Listed below are 6 sheets that contain selenium together with their ionisation energy and band gap. These quantities were computed at the revPBE level, and VASP 6.6.1 was used for all calculations. The atomic positions and cell parameters had been optimized with PBEsol before these calculations were performed.

```
crystal,ionisation energy (eV),band gap (eV)
Bi2Te2Se,5.273,1.227
As2Te2Se,4.805,0.931
Sb2Te2Se,4.829,0.912
PtSnSe4,5.333,0.883
PtSnSe2S2,5.324,0.797
Ga2Te2Se,4.520,0.608
```

The largest band gap in the table is found for Bi2Te2Se (1.227 eV), and the smallest for Ga2Te2Se (0.608 eV). Within this set, the ionisation energy and the band gap appear to be unrelated.